## Calculated elastic constant C44 and lattice parameter a of crystals of space group P4/mmm that contain selenium

For 9 crystals of space group P4/mmm that contain selenium, the elastic constant C44 and lattice parameter a were calculated with PBEsol, using GPAW 26.7.0, and the results are collected in the following table. No calculation is needed for the mean atomic mass, which is determined by the formula of each crystal.

| crystal | C44 (GPa) | mean atomic mass (u) | a (Å) |
|---|---|---|---|
| Ba3GeSe4 | 14 | 100.1 | 4.53 |
| Pb4Te3Se | 15 | 161.3 | 4.49 |
| Sn4Te3Se | 16 | 117.1 | 4.39 |
| BaZrSeO2 | 34 | 67.9 | 4.27 |
| SrZrSeO2 | 31 | 58.0 | 4.16 |
| ZrPbSeO2 | 21 | 81.9 | 4.13 |
| CaZrSeO2 | 28 | 48.5 | 4.09 |
| Ge2TeSe | 28 | 88.0 | 4.06 |
| Ge4Se3S | 33 | 69.9 | 3.90 |

Of the crystals listed, BaZrSeO2 has the highest elastic constant C44 (34 GPa), while Ba3GeSe4 has the lowest elastic constant C44 (14 GPa). Crystals with a higher elastic constant C44 are generally found to have a lower mean atomic mass, although the trend is not followed in every case. An exception to this is found in Ge4Se3S and CaZrSeO2. The elastic constant C44 of Ge4Se3S is higher (33 GPa against 28 GPa), yet its mean atomic mass is higher, at 69.9 u compared with 48.5 u. If the crystals that contain oxygen are taken separately, 4 in number, their mean elastic constant C44 is found to be 28 GPa, compared with 21 GPa for the remainder. Along CaZrSeO2 28 GPa, SrZrSeO2 31 GPa, BaZrSeO2 34 GPa, where one element moves down its group while the rest is kept fixed, the elastic constant C44 increases steadily.